## Calculated lattice parameter a and lattice parameter b for a set of crystals of space group Cmc2_1 that contain tellurium

Calculations with VASP 6.6.1 at the PBE+D3(BJ) level supply the lattice parameter a and lattice parameter b of the 6 crystals of space group Cmc2_1 that contain tellurium assembled in the table.

| crystal | a (Å) | b (Å) |
|---|---|---|
| ZrTiTe4 | 3.6931 | 14.77 |
| HfSiTe4 | 3.9327 | 15.51 |
| HfGeTe4 | 3.9696 | 15.61 |
| ZrGeTe4 | 3.9663 | 15.68 |
| ZrPbTe4 | 4.0526 | 15.97 |
| In2Te5 | 4.3202 | 16.29 |

Of the crystals in the table, In2Te5 has the largest lattice parameter a, at 4.3202 Å, while ZrTiTe4 has the smallest, at 3.6931 Å. Taken together, the entries show the lattice parameter a growing with the lattice parameter b in most cases, so that a larger lattice parameter b mostly goes with a larger lattice parameter a. A counterexample is provided by ZrGeTe4, whose lattice parameter b is larger than that of HfGeTe4 (15.68 Å against 15.61 Å) while its lattice parameter a is smaller (3.9663 Å against 3.9696 Å).